All values in this table were calculated with PBE, using VASP 6.6.1. It covers the mean nearest-neighbour distance and surface energy of 10 films with (10-10) faces that contain copper.

| crystal | crystal structure | film | mean nearest-neighbour distance (Å) | surface energy (J/m²) |
|---|---|---|---|---|
| CuAuSn2(10-10) | P-3m1 | 7.5 Å | 2.68 | 0.6 |
| CuAuSb2(10-10) | P-3m1 | 7.5 Å | 2.66 | 0.3 |
| Cu3AuSn4(10-10) | P-3m1 | 7.4 Å | 2.62 | 0.7 |
| NiCuTe2(10-10) | P-3m1 | 7.2 Å | 2.59 | 0.4 |
| CuSe(10-10) | NiAs type | 13.4 Å | 2.56 | 0.4 |
| Cu5W(10-10) | P6_322 | 11.7 Å | 2.53 | 2.0 |
| AlCu(10-10) | R-3m | 4.0 Å | 2.51 | 1.1 |
| Cu(10-10) | P6_3/mmc | 4.5 Å | 2.51 | 1.3 |
| Al3Cu2(10-10) | P-3m1 | 10.8 Å | 2.48 | 1.4 |
| InCuO2(10-10) | R-3m | 5.8 Å | 1.88 | 1.2 |

In most cases, the crystals with the larger mean nearest-neighbour distance showed the lower surface energy. Against the tendency, Cu5W(10-10) shows a larger mean nearest-neighbour distance than InCuO2(10-10) (2.53 Å vs. 1.88 Å), while its surface energy is higher (2.0 J/m² vs. 1.2 J/m²). The tendency likewise did not hold for Cu3AuSn4(10-10) and CuSe(10-10). The mean nearest-neighbour distance of Cu3AuSn4(10-10) was larger at 2.62 Å, compared with 2.56 Å for CuSe(10-10), while its surface energy was higher, at 0.7 J/m² compared with 0.4 J/m². Averaged over the 3 crystals that contain gold, the surface energy was 0.5 J/m². For the rest it was 1.1 J/m². Cu5W(10-10) came out with the highest surface energy, 2.0 J/m². At the other end, CuAuSb2(10-10) gave 0.3 J/m².